What follows are calculated band gaps for 12 crystals that contain sulfur. I did the calculations in VASP 6.6.1 at the r2SCAN+D3(BJ) level. The atomic positions and cells were taken from a prior r2SCAN relaxation. I added the mean atomic mass for comparison, but it comes straight from the formula rather than from the calculations.

| crystal | mean atomic mass (u) | band gap (eV) |
|---|---|---|
| Al4CSN2 (I-42m) | 22.5 | 1.283 |
| Mg2ZnGe3S6 (P2/m) | 43.7 | 0.000 |
| Si4Se7S (C2) | 58.1 | 2.871 |
| In2S3 (C2/m) | 65.2 | 0.941 |
| Cu4Hg2GeSnS8 (Amm2) | 68.9 | 0.145 |
| ZnCuTeS (R3m) | 72.1 | 0.000 |
| Si2Sn2Se7S (P1) | 73.2 | 2.027 |
| NaBiS2 (Fdd2) | 74.0 | 1.512 |
| SiSn3Se7S (P1) | 80.8 | 1.976 |
| CuBiS2 (I-42d) | 84.2 | 0.218 |
| CdHgS2 (Pca2_1) | 94.3 | 0.676 |
| Hg4Sn2TeS5 (P3m1) | 110.6 | 0.000 |

The 3 crystals that contain selenium have a mean band gap of 2.291 eV. For the others it is 0.531 eV. In this table, mean atomic mass does not follow band gap in any consistent direction.